### Formation energy and Poisson's ratio of crystals that contain indium

The formation energy and Poisson's ratio shown for these 16 crystals that contain indium are calculated values, obtained with PBEsol in VASP.

| crystal | structure | formation energy (eV/atom) | Poisson's ratio |
|---|---|---|---|
| YSc4InN6 | Cm | −1.641 | 0.2262 |
| Sc4InN5 | Immm | −1.616 | 0.2195 |
| YSc2InN4 | P4mm | −1.427 | 0.2300 |
| YSc2InN4 | Pmmm | −1.412 | 0.2435 |
| Sc2AlInN4 | Pmmm | −1.241 | 0.2184 |
| YScIn2N4 | P2/m | −0.895 | 0.2731 |
| AlInHgSe4 | I-4 | −0.550 | 0.2825 |
| InAlN2 | R-3m | −0.496 | 0.2406 |
| InAgS2 | I-42d | −0.431 | 0.3812 |
| AlGaIn2P4 | P3m1 | −0.310 | 0.2829 |
| In4CdP4Se | R3m | −0.264 | 0.3070 |
| GaInAs2 | P3m1 | −0.215 | 0.2800 |
| In4SbAs2P | P-42m | −0.141 | 0.3001 |
| AlIn3Sb2P2 | Cmm2 | −0.129 | 0.2944 |
| InBAsP | Pmn2_1 | 0.013 | 0.2441 |
| InBSbN | P3m1 | 0.115 | 0.2962 |

Across the table, Poisson's ratios run from 0.2184 for Sc2AlInN4 to 0.3812 for InAgS2. Where the Poisson's ratio is higher, the formation energy is usually higher too. InAgS2 and InBAsP do not fit the pattern. The Poisson's ratio of InAgS2, 0.3812, is higher than that of InBAsP, 0.2441, but its formation energy is lower: −0.431 eV/atom versus 0.013 eV/atom. In4CdP4Se and AlIn3Sb2P2 also go against the trend: In4CdP4Se has the higher Poisson's ratio, 0.3070 against 0.2944, yet its formation energy is lower than that of AlIn3Sb2P2, −0.264 eV/atom against −0.129 eV/atom. With Poisson's ratios of 0.2435 and 0.2406, YSc2InN4 (Pmmm) and InAlN2 are almost level in Poisson's ratio, but not in formation energy, where they reach −1.412 eV/atom and −0.496 eV/atom.